### Point defects in crystals that contain manganese: change in volume per atom and maximum atomic spin moment

The table below gives calculated values of the change in volume per atom and maximum atomic spin moment for 14 point defects in crystals that contain manganese. All calculations used r2SCAN as implemented in the unnamed plane-wave code.

| crystal | crystal structure | defect | change in volume (%) | max. spin moment of an atom (μB) |
|---|---|---|---|---|
| Cs2MnTe2 | C2/c | Rb-doped, cell of 30 atoms | −0.78 | 4.35 |
| MnPt5P | P4/mmm | Au-doped, cell of 28 atoms | 0.72 | 4.31 |
| V2Mn2O7 | C2/m | In-doped, cell of 33 atoms | 1.00 | 3.97 |
| MnAlGe | P4/nmm | Hg-doped, cell of 24 atoms | 2.10 | 2.74 |
| MnSnO3 | R-3 | Cr-doped, cell of 40 atoms | −2.37 | 4.16 |
| MgMnMo2N4 | P-3m1 | 6.25% C | −0.47 | 3.97 |
| MnHO2 | P2_1/c | N-doped, cell of 32 atoms | −1.95 | 3.24 |
| Li2MnN2 | P-3m1 | 6.25% C | 0.78 | 2.67 |
| MnCd3Te4 | Pmm2 | Bi-doped, cell of 32 atoms | 0.26 | 4.40 |
| MnSe | rock salt | Al-doped, cell of 28 atoms | −0.29 | 4.37 |
| La2MgMnO6 | R-3 | Li-doped, cell of 40 atoms | −0.72 | 2.53 |
| MnAl2FeRh4 | P4/mmm | Ag-doped, cell of 32 atoms | 1.00 | 3.97 |
| MnCo2Si | Heusler | Ga-doped, cell of 32 atoms | 0.51 | 3.15 |
| MnF2 | P4_2/mnm | Ga-doped, cell of 24 atoms | 0.58 | 4.22 |

The change in volume per atom ranges from −2.37 % for Cr-doped MnSnO3 to 2.10 % for Hg-doped MnAlGe. The change in volume per atom and the maximum atomic spin moment do not appear to be related in any systematic way here. Separating the 4 crystals that contain oxygen from the rest gives mean changes in volume per atom of −1.01 % and 0.44 %, respectively.